### Poisson's ratio, volume per atom and density of crystals of three elements

Calculations with PBEsol+U in VASP gave the Poisson's ratio, volume per atom and density of 8 crystals of three elements shown in the table.

```
crystal         structure  Poisson's ratio  volume per atom (Å³)  density (g/cm³)
FeSbI              Pmn2_1            0.193                21.523            7.831
Cd2SeO              P-4m2            0.408                21.109            6.289
CuAgSe               Cmcm            0.351                19.154            7.235
ScNiBi       half-Heusler            0.260                19.094            9.063
FeAsI              Pmn2_1            0.194                18.982            7.513
HfPbO3   cubic perovskite            0.282                13.786           10.447
PbTiO3   cubic perovskite            0.274                12.296            8.186
CrPbO3   cubic perovskite            0.359                11.401            8.948
```

Poisson's ratio ranges from 0.193 for FeSbI to 0.408 for Cd2SeO. Across the listed crystals, volume per atom and Poisson's ratio vary without a clear connection. For CuAgSe and ScNiBi, volume per atom is nearly the same, 19.154 Å³ and 19.094 Å³. Poisson's ratio, at 0.351 and 0.260, is clearly different.